Calculated change in volume per atom, gap between filled and empty levels and substitution energy of titanium-doped crystals

The change in volume per atom, gap between filled and empty levels and substitution energy below were calculated for 8 titanium-doped crystals with PBE+D3(BJ), using VASP.

\begin{tabular}{lrrrrr}
\hline
crystal & crystal structure & defect & change in volume (\%) & gap between filled and empty levels (eV) & substitution energy (eV) \\
\hline
Sb2SeSI2 & P2\_1/m & Ti-doped, cell of 24 atoms & 0.307 & 0.05 & -1.2 \\
Sn2SeS3 & P3m1 & Ti-doped, +1\% biaxial strain in the (0001) plane, cell of 24 atoms & -1.074 & 0.13 & -1.8 \\
Hf3Se5S & P3m1 & Ti-doped, cell of 36 atoms & -1.189 & 0.10 & 1.0 \\
BiSbTe3 & R3m & Ti-doped, cell of 35 atoms & -1.359 & 0.00 & -0.5 \\
HfPtSnSe6 & P3m1 & Ti-doped, cell of 36 atoms & -1.514 & 0.00 & -1.9 \\
HfSnSe2S2 & Pm & Ti-doped, cell of 24 atoms & -1.664 & 0.00 & 0.9 \\
BiIO & P4/nmm & Ti-doped, cell of 24 atoms & -2.208 & 0.02 & -2.0 \\
PtSnSeS3 & Pm & Ti-doped, cell of 24 atoms & -2.242 & 0.25 & -1.8 \\
\hline
\end{tabular}

The 5 entries that contain sulfur average 0.11 eV in gap between filled and empty levels, against 0.01 eV for all other entries. Gap between filled and empty levels and change in volume per atom are not clearly related in these data. The defects are neutral. Their energies are for atoms exchanged with the pure elements.